Table of lattice parameter a and bulk modulus for 10 crystals of the ReO3 type. The calculations were done in UPET 0.3.1 with PET-OMAD-S.

```
crystal  a (Å)  bulk modulus (GPa)
WSe3      4.88                  85
WS3       4.64                 101
BiF3      4.52                  65
YF3       4.33                  75
ScF3      4.02                  93
WO3       3.81                 234
MoO3      3.79                 217
ReO3      3.75                 247
OsO3      3.73                 228
AlF3      3.61                 127
```

In most cases the crystal with the higher bulk modulus has the smaller lattice parameter a. Compare WO3 with AlF3: bulk modulus is 234 GPa and 127 GPa, lattice parameter a is 3.81 Å and 3.61 Å. So WO3 has the higher bulk modulus but the larger lattice parameter a. On average, the bulk modulus is 232 GPa for the 4 crystals that contain oxygen and 91 GPa for the others. Down the group the bulk modulus goes down step by step, as WO3 234 GPa, WS3 101 GPa, WSe3 85 GPa shows.